Computed maximum zone-centre phonon frequency without LO shift and minimum optical phonon frequency of crystals of two elements

The values of maximum zone-centre phonon frequency without LO shift and minimum optical phonon frequency in the table come from PET-OMat-S calculations in UPET on 10 crystals of two elements.

| crystal | structure | max. phonon at Γ, no LO shift (cm⁻¹) | min. optical phonon at Γ (cm⁻¹) |
|---|---|---|---|
| AgBi2 | Cmcm | 97 | 34.5 |
| Au7Pd | Fm-3m | 151 | 55.3 |
| Hg2Pd | P4/mmm | 152 | 46.0 |
| SrPt2 | cubic Laves | 180 | 83.4 |
| AlAg3 | Cu3Au type | 185 | 87.0 |
| MnPd | P4/mmm | 203 | 183.8 |
| Ni3Sb | Cu3Au type | 243 | 140.8 |
| FeS2 | Pa-3 | 428 | 195.1 |
| Li2O | antifluorite | 525 | 440.6 |
| SnC | P3m1 | 811 | 67.4 |

Crystals with a higher maximum zone-centre phonon frequency without LO shift mostly have a higher minimum optical phonon frequency as well. An exception is SnC, whose maximum zone-centre phonon frequency without LO shift of 811 cm⁻¹ is higher than that of MnPd (203 cm⁻¹), while its minimum optical phonon frequency, 67.4 cm⁻¹, is lower than that of MnPd, 183.8 cm⁻¹. Li2O shows the highest minimum optical phonon frequency in the table (440.6 cm⁻¹), while AgBi2 shows the lowest (34.5 cm⁻¹).